A comparison of mean nearest-neighbour distance and surface energy across films that contain aluminium

The following table gives calculated values of mean nearest-neighbour distance and surface energy for 21 films that contain aluminium. All values were obtained with SevenNet-l3i5 in SevenNet.

| crystal | crystal structure | film | mean nearest-neighbour distance (Å) | surface energy (J/m²) |
|---|---|---|---|---|
| Al2O3(0001) | R-3c | 6.6 Å | 1.79 | 1.45 |
| AlGaCu2O4(11-20) | P-3m1 | 7.3 Å | 1.86 | 1.02 |
| AlB2(10-11) | P6/mmm | 10.2 Å | 1.89 | 1.31 |
| ScAlO3(11-20) | R3c | 7.7 Å | 1.90 | 1.43 |
| ZnAlInO4(11-20) | R3m | 6.6 Å | 1.92 | 1.00 |
| YAlO3(11-20) | R-3c | 8.0 Å | 1.95 | 1.20 |
| La2ScAlO6(11-20) | R-3 | 5.6 Å | 1.99 | 0.92 |
| Sc2AlN3(001) | I4/mmm | 19.6 Å | 2.06 | 0.79 |
| ScAlN2(110) | P4/mmm | 17.2 Å | 2.12 | 0.83 |
| Sc3AlInN5(110) | I4mm | 6.7 Å | 2.12 | 0.82 |
| Al2B2SbAs3(010) | Cm | 5.6 Å | 2.15 | 0.49 |
| AlGa2AsP2(11-20) | P3m1 | 9.8 Å | 2.37 | 0.70 |
| Al4GaCo5(110) | P4/mmm | 8.0 Å | 2.42 | 1.71 |
| TiAl2CoNi2(010) | Amm2 | 8.3 Å | 2.46 | 1.60 |
| GaAlAs2(11-20) | P3m1 | 16.0 Å | 2.46 | 0.56 |
| Al4Co3Ni2Ru3(100) | P2/m | 18.2 Å | 2.46 | 2.08 |
| AlNi(110) | CsCl type | 12.0 Å | 2.48 | 1.50 |
| Al3CuIr(11-20) | P3m1 | 6.3 Å | 2.49 | 1.38 |
| Al3SbAs2(100) | Imm2 | 8.3 Å | 2.50 | 0.57 |
| Al2CuRu(110) | P4/mmm | 8.6 Å | 2.53 | 1.62 |
| ZrAl3(100) | I4/mmm | 4.0 Å | 2.83 | 1.52 |

The table offers no clear connection between the mean nearest-neighbour distance of a crystal and its surface energy. The surface energy ranges from 0.49 J/m² for Al2B2SbAs3(010) to 2.08 J/m² for Al4Co3Ni2Ru3(100).